For 12 crystals that contain hafnium, the minimum direct gap, formation energy and Young's modulus were calculated with PBEsol using GPAW 26.7.0. The results are collected in the following table.

```
crystal,structure,minimum direct gap (eV),formation energy (eV/atom),Young's modulus (GPa)
HfO2,Pca2_1,4.5,-3.5441,300
HfO2,rutile,3.8,-3.5020,268
ZrHfTeO3,Pmm2,1.4,-2.6606,69
HfGeO4,P4/nbm,3.8,-2.6304,200
Zr2HfPb3O9,P3m1,3.0,-2.5527,153
Cs2HfS3,P2_1/m,1.5,-1.4789,50
HfPtSi,half-Heusler,2.1,-1.0202,186
HfPtGe,half-Heusler,1.4,-0.9826,174
HfNiSi,half-Heusler,1.1,-0.8450,238
HfNiGe,half-Heusler,1.2,-0.7969,228
HfNiSn,half-Heusler,1.1,-0.6965,212
HfNiPb,half-Heusler,1.2,-0.3948,186
```

The Young's modulus and the minimum direct gap do not appear to be related in any systematic way here. At the two ends of the range in Young's modulus are Cs2HfS3, with 50 GPa, and HfO2 (Pca2_1), with 300 GPa. The Young's modulus decreases monotonically in the series HfNiSi 238 GPa, HfNiGe 228 GPa, HfNiSn 212 GPa, HfNiPb 186 GPa, where only one element varies, down a group of the periodic table.